This entry collects phonon-limited resistivity at 300 K, electron–phonon coupling constant and shear modulus for 14 crystals of three elements. The values come from PBEsol calculations carried out in the unnamed code.

| crystal | structure | resistivity from phonons at 300 K (μΩ cm) | electron–phonon coupling λ | shear modulus (GPa) |
|---|---|---|---|---|
| NbAl6W | Cmmm | 68.4 | 0.8 | 97.2 |
| TiMoN | Imma | 41.8 | 0.6 | 113.4 |
| TiMoSi | Fmmm | 47.3 | 0.5 | 117.5 |
| NbMoN2 | Imm2 | 18.8 | 0.5 | 217.1 |
| Zr2W3N5 | P-6m2 | 53.1 | 0.4 | 184.5 |
| HfTi3N2 | Amm2 | 25.3 | 0.4 | 118.5 |
| Ti2InB | P6_3/mmc | 21.8 | 0.3 | 71.9 |
| InAgAu2 | P3m1 | 9.2 | 0.3 | 19.6 |
| InCu6Sn | P-6m2 | 6.7 | 0.3 | 44.6 |
| Al2CuAg | Pmm2 | 8.8 | 0.3 | 40.6 |
| InAg2Au | P-6m2 | 6.7 | 0.3 | 26.4 |
| AlNiAg | I4mm | 7.6 | 0.3 | 47.7 |
| IrRuO4 | P-42_1m | 14.1 | 0.2 | 102.5 |
| Nb2NiSi2 | Immm | 26.3 | 0.2 | 134.1 |

NbMoN2 has the highest shear modulus in the table, at 217.1 GPa, while InAgAu2 has the lowest, at 19.6 GPa. Crystals with a higher phonon-limited resistivity at 300 K generally have a higher shear modulus as well, though not without exception. The tendency does not hold for NbAl6W and NbMoN2. Although NbAl6W has a higher phonon-limited resistivity at 300 K (68.4 μΩ cm, against 18.8 μΩ cm for NbMoN2), its shear modulus of 97.2 GPa is lower than the 217.1 GPa of NbMoN2. The 4 crystals that contain nitrogen have a mean shear modulus of 158.4 GPa. For the remainder the mean is 70.2 GPa.